The values in the table below are the formation energy, mean nearest-neighbour distance, density and density of states near the Fermi level of 9 crystals that contain antimony, calculated with PBEsol using VASP.

| crystal | structure | formation energy (eV/atom) | mean nearest-neighbour distance (Å) | density (g/cm³) | DOS within 0.2 eV of the Fermi level (states/eV per atom) |
|---|---|---|---|---|---|
| FeCu2MoSb2 | P4mm | 0.35 | 2.59 | 9.07 | 1.09 |
| BiSbSe4 | P-6m2 | -0.02 | 2.89 | 6.99 | 0.63 |
| Sb2TeSe | R-3m | -0.04 | 2.99 | 6.85 | 0.54 |
| In2Au3Pd2Sb3 | P2/m | -0.13 | 2.78 | 11.05 | 0.41 |
| LaYCu2Sb4 | P4mm | -0.71 | 2.87 | 7.60 | 0.31 |
| NbSn2SbO6 | Pmm2 | -1.57 | 2.03 | 6.14 | 0.24 |
| B3SbP4 | P-4m2 | -0.13 | 2.07 | 3.92 | 0.20 |
| Ga2SbAsP2 | Imm2 | -0.06 | 2.44 | 4.94 | 0.16 |
| MnSbO3 | R3m | -1.48 | 1.97 | 5.97 | 0.14 |

The density of states near the Fermi level and the mean nearest-neighbour distance broadly go together here, so that a higher density of states near the Fermi level usually comes with a larger mean nearest-neighbour distance. Not every pair fits, though. FeCu2MoSb2 has a density of states near the Fermi level of 1.09 states/eV per atom and Sb2TeSe one of 0.54 states/eV per atom, so FeCu2MoSb2 is the one with the higher density of states near the Fermi level, and still its mean nearest-neighbour distance of 2.59 Å is smaller than the 2.99 Å of Sb2TeSe. No crystal in the table has a mean nearest-neighbour distance above that of Sb2TeSe, which is 2.99 Å, or below that of MnSbO3, which is 1.97 Å.